For each of 8 point defects in crystals that contain tin, the table shows the change in volume per atom and distance to the site's neighbours. These are calculated values (revTPSS, VASP).

| crystal | crystal structure | defect | change in volume (%) | mean distance to neighbours (Å) |
|---|---|---|---|---|
| Nb3Sn | Pm-3n | 16.7% Zr | 2.76 | 3.11 |
| SnPbTeSe | R3m | 25% Cl | 0.75 | 3.09 |
| AgAuPd4Sn4 | Pm | 25% Sb | 0.80 | 2.89 |
| SiGe6Sn5 | P3m1 | 5.56% Sb | 1.55 | 2.80 |
| GeSnSb2 | R3m | 25% Se | -4.38 | 2.76 |
| Si3GeSn4 | Pm | 25% Sb | 0.62 | 2.74 |
| Si4Ge3Sn | Pmm2 | 25% P, +4.5% biaxial strain in the (010) plane | -1.10 | 2.49 |
| Si2GeSn | P-4m2 | As-doped, cell of 32 atoms | -1.33 | 2.45 |

There is a clear tendency here. Where the distance to the site's neighbours is larger, the change in volume per atom is usually larger too. Compare SnPbTeSe with 25% Cl and SiGe6Sn5 with 5.56% Sb. The distance to the site's neighbours is 3.09 Å for SnPbTeSe with 25% Cl and 2.80 Å for SiGe6Sn5 with 5.56% Sb, so SnPbTeSe with 25% Cl has the larger distance to the site's neighbours. Still, its change in volume per atom of 0.75 % is smaller than the 1.55 % of SiGe6Sn5 with 5.56% Sb. Compare GeSnSb2 with 25% Se and Si3GeSn4 with 25% Sb. Their distance to the site's neighbours is nearly equal, 2.76 Å and 2.74 Å, while their change in volume per atom clearly differs, -4.38 % and 0.62 %. In the table, 5 crystals contain germanium. Their mean distance to the site's neighbours is 2.65 Å, compared with 3.03 Å for the rest.